A look at minimum optical phonon frequency, elastic constant C11, lattice parameter a and elastic constant C12 in crystals with the half-Heusler structure

The table below lists the minimum optical phonon frequency, elastic constant C11, lattice parameter a and elastic constant C12 of 16 crystals with the half-Heusler structure, all calculated with r2SCAN in GPAW.

```
crystal  min. optical phonon at Γ (cm⁻¹)  C11 (GPa)   a (Å)  C12 (GPa)
LiMgAl                               197         45  6.2913       27.3
LiMgSn                               153         54  6.3918       28.9
CaMgGe                               207        104  6.7687       16.1
MgCuSn                               163        124  6.1814       46.9
LiAlGe                               298        131  5.9870       27.3
AlGaAu                               162        138  6.0380       97.7
YPdBi                                128        140  6.6876       60.9
LuAuSn                               132        149  6.6065       70.1
AlGaCu                               193        156  5.7315       78.7
AlGaCo                               214        195  5.6175       98.4
ScNiSb                               200        219  6.0766       60.4
HfPtSi                               182        245  6.0755      136.3
TiNiGe                               246        271  5.6190      108.0
HfNiSi                               245        298  5.7581      101.9
ZrCoP                                259        319  5.6765      108.8
NbFeSb                               208        339  5.9271       97.7
```

By and large, the larger the lattice parameter a, the lower the elastic constant C12. LuAuSn and LiAlGe go against this tendency. LuAuSn has the larger lattice parameter a (6.6065 Å against 5.9870 Å), yet its elastic constant C12 is higher than that of LiAlGe: 70.1 GPa compared with 27.3 GPa. CaMgGe tops the list for lattice parameter a with 6.7687 Å, while AlGaCo comes last with 5.6175 Å.